Calculated values of volume per atom and density of states near the Fermi level are given for 11 crystals of space group P4/mmm. All calculations were carried out in the unnamed plane-wave code at the HISS level.

```
crystal  volume per atom (Å³)  DOS within 0.2 eV of the Fermi level (states/eV per atom)
Ru4SiGe                  14.6                                                        0.8
Ti3Al2W                  15.9                                                        0.3
Nb5Co4W                  14.4                                                        0.6
Y3Zn2Cu                  22.6                                                        0.6
SrCuO2                   13.0                                                        0.1
Pd4SiGe                  15.7                                                        0.2
Y3Zn2Pd                  22.6                                                        0.5
Ti5Ni3                   14.1                                                        0.5
Pt4SiGe                  15.7                                                        0.2
Ti3Ru2W                  14.7                                                        0.4
NiAuSn4                  22.3                                                        0.3
```

No tendency linking the density of states near the Fermi level to the volume per atom could be identified from these data.